## Distance to the site's neighbours and maximum gap near the Fermi level in point defects in crystals that contain bismuth, calculated values

The distance to the site's neighbours and maximum gap near the Fermi level shown for these 10 point defects in crystals that contain bismuth come from r2SCAN calculations run in VASP.

| crystal | crystal structure | defect | mean distance to neighbours (Å) | max. gap near the Fermi level (eV) |
|---|---|---|---|---|
| Si3Bi2O9 | P6_3/m | H-doped, cell of 28 atoms | 1.7022 | 3.3 |
| BiSb3Br4O4 | – | Si-doped, sheet, cell of 24 atoms | 1.7111 | 1.7 |
| Bi2SeO2 | I4/mmm | Al-doped, cell of 25 atoms | 1.8307 | 1.1 |
| NaBiF4 | R-3m | Cd-doped, cell of 24 atoms | 2.3796 | 5.1 |
| TlBiSeS | R3m | Cd-doped, cell of 28 atoms | 2.8870 | 0.6 |
| InBi2SbTe6 | – | Zr-doped, sheet, cell of 20 atoms | 2.9387 | 0.4 |
| GeSnBi4Se8 | – | 25% Pb, sheet | 3.0906 | 0.6 |
| Ca2Mg4Bi3As | P3m1 | 8.33% In | 3.2677 | 0.6 |
| Bi2Te3 | – | 25% Zn, sheet | 3.3068 | 1.4 |
| K3Bi | P6_3/mmc | Te-doped, cell of 24 atoms | 3.8893 | 0.2 |

The maximum gap near the Fermi level mostly falls as the distance to the site's neighbours rises across the table. Compared with Cd-doped TlBiSeS, Bi2Te3 with 25% Zn has the larger distance to the site's neighbours (3.3068 Å against 2.8870 Å) and still the larger maximum gap near the Fermi level (1.4 eV against 0.6 eV).